**Calculated surface energy, work function and density of states near the Fermi level for films that contain tin**

The table lists the surface energy, work function and density of states near the Fermi level of 11 films that contain tin, calculated with PBEsol in the unnamed code.

```
crystal          crystal structure    film  surface energy (J/m²)  work function (eV)  DOS within 0.2 eV of the Fermi level (states/eV per atom)
Ni3Sn(100)                    Pmmn   4.2 Å                   1.63                 4.8                                                      1.477
Ti2ZnSn(110)                  Pmmm   4.7 Å                   1.40                 4.6                                                      1.298
ZrTiSn2(100)                Pmn2_1   6.3 Å                   1.32                 4.0                                                      0.771
Ni3Ag2Sn2(010)                  Cm   4.0 Å                   1.21                 4.5                                                      0.904
Cu2AuSn3(110)                 C2/m  12.4 Å                   0.92                 4.4                                                      0.427
CuAuSn2(10-10)               P-3m1   7.3 Å                   0.86                 4.3                                                      0.547
TiSnSe(11-20)                 P3m1   5.0 Å                   0.80                 4.2                                                      0.942
CuAu5Sn6(10-10)              P-3m1  11.2 Å                   0.77                 4.4                                                      0.498
NiPdSn4(101)                P4/mmm   7.3 Å                   0.68                 4.4                                                      0.488
PdPtSn8(100)                  C222   6.4 Å                   0.58                 4.1                                                      0.326
CuAuSn8(010)                  C222  11.6 Å                   0.43                 4.1                                                      0.493
```

As a rule, a higher surface energy goes with a higher density of states near the Fermi level in this table. Compare Cu2AuSn3(110) and CuAu5Sn6(10-10): the surface energy is 0.92 J/m² against 0.77 J/m², the density of states near the Fermi level 0.427 states/eV per atom against 0.498 states/eV per atom, so Cu2AuSn3(110) combines a higher surface energy with a density of states near the Fermi level that is lower. The highest density of states near the Fermi level belongs to Ni3Sn(100), the lowest to PdPtSn8(100).